# Computed volume per atom and density of states near the Fermi level across crystals of space group P3m1

The table below lists volume per atom and density of states near the Fermi level for 13 crystals of space group P3m1. All values were calculated with PBEsol in the unnamed code.

| crystal | volume per atom (Å³) | DOS within 0.2 eV of the Fermi level (states/eV per atom) |
|---|---|---|
| RuMo3CN3 | 9.913 | 0.63 |
| HfTaNb2N4 | 10.651 | 0.18 |
| HfTaMoC3 | 11.036 | 0.39 |
| HfTaNbC3 | 11.357 | 0.28 |
| V3Al2MoN2 | 11.703 | 0.71 |
| W2CO | 11.989 | 0.36 |
| CoCuAg | 12.979 | 0.86 |
| AlB3As3N | 13.396 | 0.27 |
| Li3Ag3AsN | 14.611 | 0.14 |
| Al6Cu3Ir | 14.851 | 0.18 |
| Ti2AlRu | 15.415 | 0.82 |
| TaSi3Ge2C2 | 15.534 | 0.43 |
| GaAgTe2 | 26.371 | 0.40 |

In this set, the density of states near the Fermi level spans 0.14 states/eV per atom (Li3Ag3AsN) to 0.86 states/eV per atom (CoCuAg). We find no clear connection between the volume per atom and the density of states near the Fermi level in this set. The volume per atom hardly separates Ti2AlRu (15.415 Å³) from TaSi3Ge2C2 (15.534 Å³), whereas the density of states near the Fermi level does (0.82 states/eV per atom versus 0.43 states/eV per atom).